Each row of the table is one of 14 point defects in crystals that contain selenium, and the columns give its defect formation energy, gap between filled and empty levels, maximum shift of a host atom and outward shift of the neighbours. The numbers were calculated in VASP with PBEsol.

| crystal | crystal structure | defect | defect formation energy (eV) | gap between filled and empty levels (eV) | max. shift of a host atom (Å) | mean outward shift of neighbours (Å) |
|---|---|---|---|---|---|---|
| Al8Te4SeS3 | – | Al vacancy (site 3 of 4), sheet, cell of 31 atoms | 1.1 | 0.00 | 1.626 | -0.28 |
| SrGa2Se4 | Cccm | Ga vacancy, cell of 27 atoms | 3.7 | 0.00 | 0.917 | -0.18 |
| ZnCdSe2 | P-4m2 | Se vacancy, +3% biaxial strain in the (001) plane, cell of 31 atoms | 2.8 | 1.18 | 0.756 | -0.12 |
| Mg2Pb2Se3S | Cm | S vacancy (next to 2 Mg and 4 Pb), cell of 31 atoms | 2.6 | 0.41 | 0.400 | -0.09 |
| Zn6Se5S | Cm | S-on-Zn antisite (site 3 of 6), cell of 24 atoms | 3.3 | 0.60 | 0.237 | 0.10 |
| Sn4Se5S3 | Cm | S-on-Sn antisite (next to 1 S and 5 Se), cell of 24 atoms | 2.2 | 0.36 | 0.149 | -0.10 |
| Zn2TeSe | R3m | Te-on-Se antisite, +0.5% biaxial strain in the (0001) plane, cell of 28 atoms | 0.4 | 0.66 | 0.149 | 0.13 |
| CdPb3Te2Se2 | R-3m | Te-on-Se antisite, cell of 32 atoms | 0.4 | 0.41 | 0.113 | 0.09 |
| NaAgSe | P4/nmm | Ag-on-Na antisite, cell of 24 atoms | 1.5 | 0.00 | 0.101 | -0.05 |
| Zn2SeS | P-4m2 | S-on-Se antisite, cell of 32 atoms | -0.3 | 1.57 | 0.089 | -0.09 |
| Zn5Se2S3 | R3m | Se-on-S antisite (site 2 of 3), cell of 30 atoms | 0.3 | 1.44 | 0.088 | 0.09 |
| Bi2Te2Se | – | Bi-on-Te antisite, sheet, cell of 35 atoms | 1.3 | 0.00 | 0.081 | -0.08 |
| Cd4HgTe3Se2 | Imm2 | Hg-on-Cd antisite (site 2 of 4), cell of 30 atoms | 0.6 | 0.02 | 0.036 | 0.02 |
| Cd3HgSe4 | P-43m | Cd-on-Hg antisite, cell of 32 atoms | -0.7 | 0.17 | 0.019 | -0.02 |

The maximum shift of a host atom ranges from 0.019 Å for the Cd-on-Hg antisite in Cd3HgSe4 to 1.626 Å for the Al vacancy in Al8Te4SeS3. Across the table, a larger maximum shift of a host atom tends to go with a higher defect formation energy. Compare the Al vacancy in Al8Te4SeS3 with the S-on-Zn antisite in Zn6Se5S. Although the Al vacancy in Al8Te4SeS3 has the larger maximum shift of a host atom (1.626 Å, against 0.237 Å), its defect formation energy of 1.1 eV is lower than the 3.3 eV of the S-on-Zn antisite in Zn6Se5S. A further exception is the Te-on-Se antisite in Zn2TeSe. Its maximum shift of a host atom is larger than that of the Bi-on-Te antisite in Bi2Te2Se (0.149 Å against 0.081 Å), but its defect formation energy is lower (0.4 eV against 1.3 eV). Only neutral defects are included, and the energies assume atoms are exchanged with the pure elements.